### Table of formation energy, maximum zone-centre phonon frequency without LO shift and volume per atom for crystals that contain silicon

The following data cover 10 crystals that contain silicon. For each, the table gives the formation energy, maximum zone-centre phonon frequency without LO shift and volume per atom, calculated with r2SCAN in the unnamed code.

```
crystal    structure  formation energy (eV/atom)  max. phonon at Γ, no LO shift (cm⁻¹)  volume per atom (Å³)
Zr2SiGeO8        I-4                     −3.0750                                858.14                 10.17
SiPN3           Amm2                     −0.7503                               1150.12                 10.80
CaZnSi2O6       C2/c                     −2.8736                               1050.94                 11.10
Sc2TiSiO7         Cm                     −3.4998                               1015.86                 12.26
VWSi4         P4/mmm                     −0.3620                                440.24                 12.99
HfWSi2         P-6m2                     −0.1837                                402.98                 16.26
TaWSi           P3m1                      0.2529                                426.21                 16.55
LaIr3Si2      P6/mmm                     −1.0087                                425.66                 16.80
ZrMoSi2         R-3m                     −0.2505                                358.16                 17.37
SiGe          P6_3mc                      0.0188                                416.38                 21.30
```

Among these crystals the maximum zone-centre phonon frequency without LO shift is highest for SiPN3 and lowest for ZrMoSi2, with values of 1150.12 cm⁻¹ and 358.16 cm⁻¹. The volume per atom and the maximum zone-centre phonon frequency without LO shift tend to run in opposite directions here. Where the volume per atom is larger, the maximum zone-centre phonon frequency without LO shift is mostly lower. One exception is CaZnSi2O6. Its volume per atom is larger than that of Zr2SiGeO8 (11.10 Å³ against 10.17 Å³), yet its maximum zone-centre phonon frequency without LO shift is higher (1050.94 cm⁻¹ against 858.14 cm⁻¹). A mean maximum zone-centre phonon frequency without LO shift of 974.98 cm⁻¹ is found for the 3 crystals that contain oxygen, against 517.11 cm⁻¹ for all other crystals in the table.